The table lists the surface energy and ionisation energy of 15 films that contain rubidium, all calculated with PBEsol in GPAW 26.7.0.

| crystal | crystal structure | film | surface energy (J/m²) | ionisation energy (eV) |
|---|---|---|---|---|
| Rb2CaHfSe4(010) | C2/m | 10.1 Å | 0.45 | 3.99 |
| CsRbTiF6(11-20) | P3m1 | 12.1 Å | 0.26 | 7.77 |
| Rb2S(010) | Pnma | 10.1 Å | 0.24 | 2.92 |
| RbKCl2(11-20) | R-3m | 4.5 Å | 0.22 | 5.98 |
| RbTlTe(010) | Pnma | 10.2 Å | 0.21 | 3.81 |
| RbPbI3(010) | Pnma | 7.1 Å | 0.20 | 6.22 |
| RbInS2(110) | I-42d | 5.2 Å | 0.17 | 4.91 |
| RbBr(110) | CsCl type | 14.4 Å | 0.17 | 5.26 |
| CsRbNiF6(110) | F-43m | 9.2 Å | 0.16 | 7.48 |
| Rb2CaH4(001) | I4/mmm | 7.3 Å | 0.14 | 3.95 |
| Rb2LiRhCl6(10-10) | P-3m1 | 6.0 Å | 0.12 | 5.16 |
| RbCl(001) | rock salt | 19.6 Å | 0.11 | 6.05 |
| RbAuTe(001) | Pmma | 21.6 Å | 0.10 | 3.51 |
| CsRbCl2(110) | P4/mmm | 6.7 Å | 0.10 | 5.75 |
| Rb2CuBr2Cl2(100) | Cmce | 8.1 Å | 0.06 | 4.78 |

The ionisation energy spans from 2.92 eV for Rb2S(010) to 7.77 eV for CsRbTiF6(11-20). The surface energy and the ionisation energy show no clear relation in this table. Crystals that contain caesium (3 in the table) reach a mean ionisation energy of 7.00 eV, compared with 4.71 eV for the rest.